### Table of calculated surface energy and mean nearest-neighbour distance: films with (10-10) faces

This memo collects calculated surface energy and mean nearest-neighbour distance for 7 films with (10-10) faces. The calculations were run with PET-OMAD-S in UPET 0.3.1.

| crystal | crystal structure | film | surface energy (J/m²) | mean nearest-neighbour distance (Å) |
|---|---|---|---|---|
| TaCr2(10-10) | P6_3/mmc | 8.4 Å | 3.2 | 2.48 |
| SrLi4P2(10-10) | R-3m | 3.7 Å | 0.9 | 2.42 |
| VMoN2(10-10) | P-3m1 | 9.6 Å | 2.0 | 2.02 |
| AlAs(10-10) | wurtzite | 13.9 Å | 0.7 | 2.43 |
| Ti3CN2(10-10) | P-3m1 | 5.2 Å | 3.5 | 1.93 |
| Na2MgSn(10-10) | P6_3/mmc | 8.7 Å | 0.7 | 2.96 |
| Ti2CN(10-10) | R-3m | 5.2 Å | 3.9 | 1.95 |

In most cases, a larger mean nearest-neighbour distance goes together with a lower surface energy. One exception: TaCr2(10-10) has a larger mean nearest-neighbour distance than SrLi4P2(10-10) (2.48 Å against 2.42 Å), while the surface energy of TaCr2(10-10) is higher (3.2 J/m² against 0.9 J/m²). The mean surface energy is 3.1 J/m² for the 3 crystals that contain nitrogen, and 1.4 J/m² for all the others.